For 10 crystals that contain nickel, the table gives the formation energy, density of states near the Fermi level and volume per atom as calculated with PBE in GPAW.

```
crystal     structure  formation energy (eV/atom)  DOS within 0.2 eV of the Fermi level (states/eV per atom)  volume per atom (Å³)
RbScNiN2        P-4m2                     -0.4798                                                      0.183                  18.8
NiAuB          Pmn2_1                      0.1772                                                      0.192                  12.3
Ni3PtSn4          R3m                     -0.1736                                                      0.391                  17.8
AlNi             R-3m                     -0.4145                                                      0.406                  12.6
TaNiSi2        Pmn2_1                     -0.3168                                                      0.542                  13.5
TiNiIr2Si4         Pm                     -0.3893                                                      0.561                  14.2
Ni2P            P-62m                     -0.4794                                                      0.641                  11.2
AlNiRuW         F-43m                      0.0411                                                      0.764                  13.6
TiNbAl2Ni4     P4/mmm                     -0.5345                                                      0.857                  13.1
TiAl2Ni2W        Imm2                     -0.3790                                                      0.984                  13.5
```

For the volume per atom, the extremes are RbScNiN2 at 18.8 Å³ and Ni2P at 11.2 Å³. For these crystals, the density of states near the Fermi level does not follow the volume per atom in any clear way. Whether each of these crystals can be made is not shown by calculations of this kind, and a few of them exist only on paper.